# Calculated volume per atom, effective electron mass and density of crystals that contain tin

For this exercise I calculated the volume per atom, effective electron mass and density of 9 crystals that contain tin with r2SCAN+SOC, running the unnamed code, and collected the results in the table below. The mean atomic mass in the table is not a result of the calculations. It follows from the formula alone.

| crystal | structure | mean atomic mass (u) | volume per atom (Å³) | electron mass (mₑ) | density (g/cm³) |
|---|---|---|---|---|---|
| MgSiSnO5 | Amm2 | 31.39 | 11.10 | 0.38 | 4.7 |
| Si5SnC6 | P3m1 | 27.60 | 11.23 | 0.47 | 4.1 |
| SnO2 | P4_2/nmc | 50.24 | 11.40 | 0.18 | 7.3 |
| TiSnPb2O6 | Fm-3m | 67.70 | 12.85 | 0.31 | 8.8 |
| BaSrHfSnO6 | Pmmm | 61.81 | 13.99 | 0.37 | 7.3 |
| Ba2ZrSnO6 | Fm-3m | 58.06 | 14.46 | 0.46 | 6.7 |
| WMoSn2O10 | Pm | 48.37 | 15.86 | 1.50 | 5.1 |
| Sn4TeSeS6 | R3m | 72.81 | 25.46 | 0.42 | 4.7 |
| Cs2SnCl6 | Fm-3m | 66.36 | 31.99 | 0.61 | 3.4 |

No crystal in the table has an effective electron mass above that of WMoSn2O10 (1.50 mₑ) or below that of SnO2 (0.18 mₑ). On the whole, density falls as effective electron mass rises in this table, though not in every case. There are exceptions, such as Ba2ZrSnO6 and MgSiSnO5: Ba2ZrSnO6 has the larger effective electron mass (0.46 mₑ against 0.38 mₑ), yet its density is higher (6.7 g/cm³ against 4.7 g/cm³). Another pair that breaks the pattern is WMoSn2O10 and Si5SnC6. Of the two, WMoSn2O10 has the larger effective electron mass (1.50 mₑ against 0.47 mₑ), but its density of 5.1 g/cm³ is higher than the 4.1 g/cm³ found for Si5SnC6.

These results do not show that every crystal here can be made, and a few exist only on paper.